### Computed effective hole mass and band gap across a set of crystals of space group Amm2

Using VASP, the effective hole mass and band gap of the 7 crystals of space group Amm2 collected in this table were computed with rSCAN. Before these calculations, the structures had been relaxed with r2SCAN. The mean atomic mass is not a calculated result but follows directly from the chemical formula.

| crystal | mean atomic mass (u) | hole mass (mₑ) | band gap (eV) |
|---|---|---|---|
| In12FeOs3 | 125 | 0.75 | 0.450 |
| AlGaIn6Te8 | 113 | 0.37 | 0.396 |
| AlGaIn6Se8 | 89 | 0.44 | 0.622 |
| Al4SbAs3 | 57 | 0.25 | 1.139 |
| Ca8Bi3SbO2 | 79 | 0.23 | 1.149 |
| Ca8BiSb3O2 | 66 | 0.27 | 1.201 |
| AlGaIn6S8 | 65 | 0.57 | 0.961 |

The smallest band gap is found for AlGaIn6Te8 (0.396 eV), the largest band gap for Ca8BiSb3O2 (1.201 eV). Moving to entries with a larger band gap, one usually finds that the mean atomic mass is lower.

This does not hold for Ca8Bi3SbO2 compared with AlGaIn6S8. With a larger band gap, 1.149 eV versus 0.961 eV, Ca8Bi3SbO2 nonetheless has a higher mean atomic mass, 79 u versus 65 u. On average, crystals that contain indium (4 of them) show a band gap of 0.607 eV, and the others one of 1.163 eV.